Minimum optical phonon frequency, mean nearest-neighbour distance and band gap of crystals of space group P3m1

This table gives calculated values of the minimum optical phonon frequency, mean nearest-neighbour distance and band gap for 9 crystals of space group P3m1. All calculations were carried out with r2SCAN in VASP 6.6.1.

```
crystal	min. optical phonon at Γ (cm⁻¹)	mean nearest-neighbour distance (Å)	band gap (eV)
GaSnPbH	-74	2.1606	0.00
Si2GeC	118	2.0389	0.00
Cd3TeS2	28	2.5907	0.33
CaGaSnH	126	2.1406	0.50
CaGaSiH	154	2.0655	0.50
CaGaGeH	144	2.0763	0.72
SrGaSnH	103	2.1760	0.75
Ga3AlAs4	54	2.4531	1.08
MgCd3TeSe3	27	2.6497	1.18
```

Crystals with a larger mean nearest-neighbour distance tend to have a lower minimum optical phonon frequency, although the trend is not perfect. Compare Cd3TeS2 with GaSnPbH: Cd3TeS2 has the larger mean nearest-neighbour distance (2.5907 Å against 2.1606 Å) but the higher minimum optical phonon frequency (28 cm⁻¹ against -74 cm⁻¹). Of the crystals in the table, 3 contain calcium. Their mean minimum optical phonon frequency is 141 cm⁻¹, whereas that of the rest is 43 cm⁻¹. Look down the phonon frequencies in the table above. A negative number there stands for an imaginary frequency, and this tells us that the structure is unstable in this form.